Films that contain selenium, calculated work function, mean nearest-neighbour distance and density of states near the Fermi level

The table lists work function, mean nearest-neighbour distance and density of states near the Fermi level for 10 films that contain selenium. All values were calculated at the PBEsol level with the unnamed code.

```
crystal            crystal structure                     film  work function (eV)  mean nearest-neighbour distance (Å)  DOS within 0.2 eV of the Fermi level (states/eV per atom)
LaPbSe2(110)                       –   8 Å, Pb at the surface                 3.7                               2.9609                                                        0.6
TiSe(11-20)                        –   8 Å, Se at the surface                 3.8                               2.4876                                                        0.8
Ba2TiMnSe6(10-10)                  –  12 Å, Se at the surface                 4.1                               2.6134                                                        0.3
NbPSe(100)                      Immm                    5.1 Å                 4.5                               2.4321                                                        0.7
NiSbSe(001)                    P2_13                   12.1 Å                 4.6                               2.4328                                                        0.5
MnSe2(001)                      Pa-3                   11.6 Å                 4.8                               2.3716                                                        0.7
Pd4As4TeSe3(110)                   –   9 Å, Te at the surface                 4.8                               2.4660                                                        0.5
PtTeSe(11-20)                   P3m1                   11.8 Å                 5.0                               2.5147                                                        0.4
CuPSe(001)                      Pnma                    8.0 Å                 5.1                               2.2170                                                        0.5
CuSe(110)                zinc blende                    9.6 Å                 5.7                               2.3223                                                        0.8
```

In this table, the mean nearest-neighbour distance tends to drop as the work function rises. Compare PtTeSe(11-20) (work function 5.0 eV, mean nearest-neighbour distance 2.5147 Å) with NbPSe(100) (work function 4.5 eV, mean nearest-neighbour distance 2.4321 Å). Here the crystal with the larger work function has the larger mean nearest-neighbour distance. CuSe(110) has the largest work function here (5.7 eV). LaPbSe2(110) has the smallest (3.7 eV).